# Lattice parameter a and band gap across a set of crystals with the spinel structure

For 9 crystals with the spinel structure, the table gives lattice parameter a and band gap as calculated with PW91 in VASP. Unlike the other columns, the mean atomic mass comes from the formula, not from the calculations.

```json
[
  {"crystal": "MgAl2O4", "a (Å)": 8.1597, "band gap (eV)": 5.2, "mean atomic mass (u)": 20.32},
  {"crystal": "MgSc2O4", "a (Å)": 8.8075, "band gap (eV)": 3.8, "mean atomic mass (u)": 25.46},
  {"crystal": "VCr2O4", "a (Å)": 8.4622, "band gap (eV)": 0.0, "mean atomic mass (u)": 31.28},
  {"crystal": "MnCr2O4", "a (Å)": 8.5044, "band gap (eV)": 0.5, "mean atomic mass (u)": 31.85},
  {"crystal": "MgGa2O4", "a (Å)": 8.4497, "band gap (eV)": 3.1, "mean atomic mass (u)": 32.54},
  {"crystal": "Mg2SnO4", "a (Å)": 8.6594, "band gap (eV)": 1.9, "mean atomic mass (u)": 33.05},
  {"crystal": "Zn2SnO4", "a (Å)": 8.7609, "band gap (eV)": 0.4, "mean atomic mass (u)": 44.78},
  {"crystal": "MgIn2O4", "a (Å)": 9.0452, "band gap (eV)": 1.9, "mean atomic mass (u)": 45.42},
  {"crystal": "In2CdO4", "a (Å)": 9.3243, "band gap (eV)": 0.9, "mean atomic mass (u)": 58.01}
]
```

- In2CdO4 shows the largest lattice parameter a here (9.3243 Å), MgAl2O4 the smallest (8.1597 Å).
- The lattice parameter a and the mean atomic mass tend to rise together: a crystal whose lattice parameter a is larger usually has a higher mean atomic mass.
- MgSc2O4 runs against this: its lattice parameter a is larger than that of MgGa2O4 (8.8075 Å against 8.4497 Å), yet its mean atomic mass, 25.46 u, is lower than the 32.54 u of MgGa2O4.